Data set: minimum direct gap, surface energy, mean nearest-neighbour distance and ionisation energy of films that contain selenium

Here we report the minimum direct gap, surface energy, mean nearest-neighbour distance and ionisation energy for 7 films that contain selenium, all calculated with PBEsol using Quantum ESPRESSO 7.5.

| crystal | crystal structure | film | minimum direct gap (eV) | surface energy (J/m²) | mean nearest-neighbour distance (Å) | ionisation energy (eV) |
|---|---|---|---|---|---|---|
| Zn5TeSe3S(010) | Imm2 | 6.0 Å | 1.5 | 0.4 | 2.3855 | 5.25 |
| PbSe(001) | rock salt | 12.3 Å | 0.8 | 0.2 | 2.8638 | 4.45 |
| MgSe(11-20) | wurtzite | 8.4 Å | 2.8 | 0.5 | 2.5161 | 6.35 |
| Sn3Se2S(10-10) | P-3m1 | 14.4 Å | 0.2 | 0.4 | 2.7586 | 4.47 |
| Sb4Te3Se3(110) | P-1 | 7.0 Å | 0.7 | 0.3 | 2.6911 | 4.91 |
| Hg2SeS(110) | Pmc2_1 | 3.7 Å | 0.9 | 0.2 | 2.4958 | 5.32 |
| Pb2SeS(100) | P4/nmm | 6.4 Å | 1.0 | 0.5 | 2.6903 | 4.52 |

Sn3Se2S(10-10) shows the smallest minimum direct gap (0.2 eV), while MgSe(11-20) shows the largest (2.8 eV). Crystals with a larger minimum direct gap mostly have a smaller mean nearest-neighbour distance. PbSe(001) and Sn3Se2S(10-10) run against this tendency: PbSe(001) has the larger minimum direct gap (0.8 eV against 0.2 eV), yet its mean nearest-neighbour distance is larger (2.8638 Å against 2.7586 Å).